Crystals that contain iodine, with calculated elastic constant C12 and maximum zone-centre phonon frequency without LO shift

Calculations with r2SCAN in the unnamed plane-wave code gave the elastic constant C12 and maximum zone-centre phonon frequency without LO shift of the 8 crystals that contain iodine listed here.

<table>
<tr><th>crystal</th><th>C12 (GPa)</th><th>max. phonon at Γ, no LO shift (cm⁻¹)</th></tr>
<tr><td>LaSc2S4I (P4/mmm)</td><td>56.4</td><td>308.2</td></tr>
<tr><td>Ag3IBr2 (P-3m1)</td><td>35.9</td><td>125.1</td></tr>
<tr><td>LiCuIBr (P3m1)</td><td>25.5</td><td>289.8</td></tr>
<tr><td>Tl2ICl (P4/mmm)</td><td>20.8</td><td>70.3</td></tr>
<tr><td>In2ICl (P4/mmm)</td><td>20.3</td><td>75.6</td></tr>
<tr><td>Na3CuI4 (P-43m)</td><td>14.4</td><td>164.2</td></tr>
<tr><td>Cs2GePbI6 (Fm-3m)</td><td>6.4</td><td>123.9</td></tr>
<tr><td>RbPbI3 (cubic perovskite)</td><td>4.6</td><td>68.5</td></tr>
</table>

The highest maximum zone-centre phonon frequency without LO shift was calculated for LaSc2S4I, at 308.2 cm⁻¹, and the lowest maximum zone-centre phonon frequency without LO shift for RbPbI3, at 68.5 cm⁻¹. Crystals with a higher maximum zone-centre phonon frequency without LO shift tended to have a higher elastic constant C12 as well.

Not every crystal followed this tendency. Na3CuI4, with a maximum zone-centre phonon frequency without LO shift of 164.2 cm⁻¹, had a higher maximum zone-centre phonon frequency without LO shift than Tl2ICl (70.3 cm⁻¹), yet its elastic constant C12 of 14.4 GPa was lower than the 20.8 GPa of Tl2ICl. Although the maximum zone-centre phonon frequency without LO shift of Ag3IBr2 (125.1 cm⁻¹) was close to that of Cs2GePbI6 (123.9 cm⁻¹), the elastic constant C12 differed markedly between them, 35.9 GPa against 6.4 GPa.